LDA calculations in Quantum ESPRESSO 7.5 give the surface energy and band gap of the 8 films with (100) faces that contain sulfur listed here.

```
crystal        crystal structure    film  surface energy (J/m²)  band gap (eV)
ZrSiS(100)                P4/nmm  10.5 Å                  1.912            0.0
Pd4S(100)                P-42_1c   5.1 Å                  1.400            0.0
Zr2TeSO2(100)               P2_1   5.8 Å                  1.000            0.9
PdS2(100)                   Pbca   8.3 Å                  0.908            0.0
BeGaAgS3(100)                P-1   4.9 Å                  0.740            0.0
Sc2SeS2(100)               I-4m2   7.6 Å                  0.587            0.5
LiAgS(100)                  Cmcm   4.5 Å                  0.446            2.3
Pb5SeS4(100)              I4/mmm   8.3 Å                  0.438            1.0
```

ZrSiS(100) has the highest surface energy, 1.912 J/m², and Pb5SeS4(100) the lowest, 0.438 J/m². In most cases, the crystals with the larger band gap have the lower surface energy. Compare Zr2TeSO2(100) with BeGaAgS3(100): band gap 0.9 eV against 0.0 eV, surface energy 1.000 J/m² against 0.740 J/m². The band gap of Zr2TeSO2(100) is larger, and still its surface energy is higher.